This table covers 12 elemental crystals. Their volume per atom and density were obtained from calculations with r2SCAN+D4 in VASP 6.6.1.

```
crystal	volume per atom (Å³)	density (g/cm³)
Ag (fcc)	17.03	10.52
Li (P4_132)	22.67	0.51
Bi (bcc)	30.72	11.30
P (R-3m)	15.74	3.27
Ag (bcc)	17.20	10.41
C (C2/m)	8.74	2.28
Sb (I4/mmm)	27.28	7.41
Tc (fcc)	14.28	11.28
Pt (hcp)	15.34	21.12
Ni (bcc)	10.51	9.27
Nb (bcc)	18.02	8.56
Rb (bcc)	93.77	1.51
```

- The density is highest for Pt, with 21.12 g/cm³, and lowest for Li, with 0.51 g/cm³.
- No consistent trend connects the volume per atom with the density in this table.
- The mean atomic mass divided by the volume per atom gives the density. Expressed in u and Å³, the quotient is converted to g/cm³ by multiplying by 1.6605.